**Density of states near the Fermi level and mean nearest-neighbour distance for a set of crystals that contain nickel**

For 15 crystals that contain nickel, the density of states near the Fermi level and mean nearest-neighbour distance were calculated with r2SCAN using VASP. The results are given in the table.

| crystal | DOS within 0.2 eV of the Fermi level (states/eV per atom) | mean nearest-neighbour distance (Å) |
|---|---|---|
| La2InNi2 (P4/mbm) | 0.66 | 2.799 |
| NiAgSn8 (C222) | 0.39 | 2.724 |
| NiBi (NiAs type) | 0.62 | 2.669 |
| In3Ni2 (P-3m1) | 0.32 | 2.631 |
| ZnNiRu2 (P4/mmm) | 1.23 | 2.579 |
| NbAlNiRu (P4mm) | 0.83 | 2.574 |
| In4Ni5Sn (Cm) | 0.64 | 2.556 |
| NiSb2 (Pnnm) | 0.39 | 2.538 |
| ZrNiCu (P-62m) | 0.70 | 2.525 |
| Al3CoNiPt (Amm2) | 0.23 | 2.502 |
| Al2Ni (C2/m) | 0.37 | 2.477 |
| Hf2NbNiSi4 (Pm) | 0.44 | 2.448 |
| ZrNiRuSi2 (I-4m2) | 0.44 | 2.442 |
| MgNiPI (Pmm2) | 0.81 | 2.367 |
| Ni2PdSi6 (I4/mmm) | 0.29 | 2.359 |

The mean nearest-neighbour distance and the density of states near the Fermi level show no systematic relation here. The mean nearest-neighbour distance is almost equal for MgNiPI and Ni2PdSi6, at 2.367 Å and 2.359 Å. The density of states near the Fermi level, in contrast, is 0.81 states/eV per atom for MgNiPI and 0.29 states/eV per atom for Ni2PdSi6. Of the crystals in the table, La2InNi2 has the largest mean nearest-neighbour distance (2.799 Å) and Ni2PdSi6 the smallest mean nearest-neighbour distance (2.359 Å).